# Iron-doped crystals that contain antimony: calculated distance to the site's neighbours and substitution energy

For 6 iron-doped crystals that contain antimony, the distance to the site's neighbours and substitution energy were calculated with PBEsol using the unnamed code and are given below.

| crystal | crystal structure | defect | mean distance to neighbours (Å) | substitution energy (eV) |
|---|---|---|---|---|
| MnRu2Sb | Heusler | Fe-doped, cell of 32 atoms | 2.646 | 0.42 |
| AlGa2SbP2 | Imm2 | Fe-doped, −2.25% biaxial strain in the (001) plane, cell of 30 atoms | 2.337 | 1.26 |
| AlGaIn2SbAs3 | Pm | Fe-doped, cell of 32 atoms | 2.413 | 2.03 |
| Ni9Sn2Sb | P4/mmm | Fe-doped, cell of 48 atoms | 2.603 | 0.67 |
| Sb | R-3m | Fe-doped, cell of 32 atoms | 2.601 | 1.70 |
| Al4SbP3 | R3m | Fe-doped, cell of 32 atoms | 2.323 | 1.99 |

In this set, Fe-doped Al4SbP3 has the smallest distance to the site's neighbours, 2.323 Å, and Fe-doped MnRu2Sb the largest, 2.646 Å. Crystals with a larger distance to the site's neighbours mostly have a lower substitution energy. The tendency fails for Fe-doped AlGaIn2SbAs3 and Fe-doped AlGa2SbP2. Although Fe-doped AlGaIn2SbAs3 has the larger distance to the site's neighbours, 2.413 Å against 2.337 Å, its substitution energy of 2.03 eV is higher than the 1.26 eV of Fe-doped AlGa2SbP2.